Computed net spin moment per atom and degree of spin polarisation near the Fermi level for crystals of space group Pm

What follows are the calculated net spin moment per atom and degree of spin polarisation near the Fermi level of 8 crystals of space group Pm. The method was PBEsol, and the program was GPAW. The mean atomic mass comes from the formula alone, not from the calculations.

```
crystal,mean atomic mass (u),net moment per atom (μB),degree of spin polarisation (%)
Ti3VO6,29.05,0.013,2
Ti3CrCN3,31.20,0.096,27
Mg2CdCuO4,36.07,0.125,92
CrW3CN3,82.19,0.127,14
CoAg4PdSn2,104.28,0.142,32
CrMoBiSb3,120.37,0.522,23
VMnBi2Br2,113.94,1.051,13
Fe3Co4Pd,63.71,1.876,61
```

Look down the table, and a pattern appears. A higher mean atomic mass generally goes with a larger net spin moment per atom. Compare CoAg4PdSn2 with Fe3Co4Pd. The mean atomic mass is 104.28 u for CoAg4PdSn2 and 63.71 u for Fe3Co4Pd. The net spin moment per atom is 0.142 μB for CoAg4PdSn2 and 1.876 μB for Fe3Co4Pd. So CoAg4PdSn2 has the higher mean atomic mass but the smaller net spin moment per atom. The net spin moment per atom spans a range from 0.013 μB for Ti3VO6 to 1.876 μB for Fe3Co4Pd. These results say nothing about whether each crystal can be made. Some of them are purely theoretical.